The following table gathers calculated elastic constant C12, elastic constant C11, shear modulus and effective hole mass for 9 crystals that contain antimony. The calculations were performed in SIESTA 5.4.2 at the LDA level.

```
crystal             C12 (GPa)  C11 (GPa)  shear modulus (GPa)  hole mass (mₑ)
GeSb2O6 (P-31m)         133.2      249.4                   49           0.690
InSb2BrO4 (P4/mmm)      125.7      191.6                   47           0.657
Al2SbAs (R3m)            39.7      116.2                   35           0.203
Al2GaSb2As (P3m1)        37.5      112.5                   34           0.128
Ca4SbPO (I4mm)           32.0      134.2                   41           0.305
Al2SbAs (P-4m2)          26.4      118.4                   35           0.192
Na3Sb (P6_3/mmc)         17.2       49.7                   14           0.214
CsNa2Sb (Heusler)        10.6       45.1                   11           0.200
BSbO4 (I4_1/amd)          5.1      437.3                  115           1.755
```

A higher shear modulus tends to accompany a larger effective hole mass in this table. Compare Al2SbAs (P-4m2) with Na3Sb. With 35 GPa against 14 GPa, Al2SbAs (P-4m2) has a higher shear modulus, yet its effective hole mass of 0.192 mₑ is smaller than the 0.214 mₑ of Na3Sb. Likewise, Al2GaSb2As has a higher shear modulus than CsNa2Sb (34 GPa and 11 GPa respectively), but the effective hole mass of Al2GaSb2As, at 0.128 mₑ, is smaller than that of CsNa2Sb, at 0.200 mₑ. Of the crystals in the table, BSbO4 has the largest effective hole mass, at 1.755 mₑ, and Al2GaSb2As the smallest, at 0.128 mₑ. If one separates the 4 crystals that contain oxygen from the others, the mean effective hole mass is 0.852 mₑ in the first group and 0.187 mₑ in the second.

Not all of these crystals need be obtainable in practice, and calculations of this sort cannot settle the matter. Some exist only on paper.